### Calculated electron–phonon coupling constant and density, crystals of space group Fm-3m that contain tin

The table below lists the electron–phonon coupling constant and density of 6 crystals of space group Fm-3m that contain tin, all calculated with r2SCAN in the unnamed code.

```
crystal  electron–phonon coupling λ  density (g/cm³)
Pt7Sn                          0.41            19.50
Au7Sn                          0.45            17.09
Rh7Sn                          0.38            12.13
InPd6Sn                        0.33            11.32
InAg6Sn                        0.40             9.83
InCu6Sn                        0.31             9.19
```

- Of the crystals in the table, Pt7Sn had the highest density (19.50 g/cm³) and InCu6Sn the lowest density (9.19 g/cm³).
- In most cases, a crystal with a higher density also showed a larger electron–phonon coupling constant.
- Pt7Sn and Au7Sn were one exception. Although Pt7Sn had the higher density (19.50 g/cm³, against 17.09 g/cm³ for Au7Sn), its electron–phonon coupling constant of 0.41 was smaller than the 0.45 of Au7Sn.
- Mean density: 10.11 g/cm³ for the 3 crystals that contain indium, 16.24 g/cm³ for the others.